Table of change in volume per atom and distance to the site's neighbours: point defects in crystals that contain nitrogen

Calculated with PET-OMat-S in UPET, the change in volume per atom and distance to the site's neighbours of 8 point defects in crystals that contain nitrogen are collected in the table below.

| crystal | crystal structure | defect | change in volume (%) | mean distance to neighbours (Å) |
|---|---|---|---|---|
| GaAlN2 | P3m1 | Si-doped, cell of 36 atoms | −1.4 | 1.79 |
| Si3N4 | I-43d | 6.25% O | −0.2 | 1.83 |
| ZnGeN2 | P3m1 | 11.1% Al | −0.4 | 1.90 |
| Ti3Mo5N8 | Pmm2 | 6.25% H | −0.2 | 2.20 |
| LuAl3N4 | P3m1 | 16.7% Cd | 5.7 | 2.25 |
| ZrNb5CN5 | P3m1 | 20% O | 0.6 | 2.32 |
| MoN | P6_3/mmc | As-doped, cell of 32 atoms | 4.2 | 2.40 |
| Zr2HfCN2 | P3m1 | 25% S | 7.7 | 2.68 |

Crystals with a larger change in volume per atom mostly have a larger distance to the site's neighbours as well. Compare Si3N4 with 6.25% O with ZnGeN2 with 11.1% Al: the change in volume per atom is −0.2 % against −0.4 %, while the distance to the site's neighbours is 1.83 Å against 1.90 Å, so Si3N4 with 6.25% O has the smaller distance to the site's neighbours despite the larger change in volume per atom.